Density of states near the Fermi level and lattice parameter c, computed for crystals of space group Pmmm that contain tellurium

This table lists density of states near the Fermi level and lattice parameter c for 8 crystals of space group Pmmm that contain tellurium, all calculated with r2SCAN in VASP.

| crystal | DOS within 0.2 eV of the Fermi level (states/eV per atom) | c (Å) |
|---|---|---|
| Mg2Cd2TeS3 | 0.057 | 7.84 |
| Zn2Cd2TeS3 | 0.121 | 7.91 |
| Cd2Ge2TeS3 | 0.099 | 7.91 |
| Hg4TeSeS2 | 0.419 | 8.10 |
| Cd2Sn2TeS3 | 0.155 | 8.14 |
| Hg3SnTe2Se2 | 0.270 | 8.52 |
| CdHg2SnTe4 | 0.309 | 8.68 |
| GaIn3Te4 | 0.423 | 8.70 |

Roughly speaking, crystals with a higher density of states near the Fermi level tend to have a larger lattice parameter c too. Hg4TeSeS2 and Hg3SnTe2Se2 don't follow the trend. The density of states near the Fermi level of Hg4TeSeS2 is 0.419 states/eV per atom, that of Hg3SnTe2Se2 0.270 states/eV per atom, yet Hg4TeSeS2 has the smaller lattice parameter c: 8.10 Å against 8.52 Å. Averaged over the 5 crystals that contain cadmium, density of states near the Fermi level comes to 0.148 states/eV per atom. For all the others it's 0.371 states/eV per atom. Calculations like these don't tell us whether all of these crystals can actually be made. Some of them exist only on paper.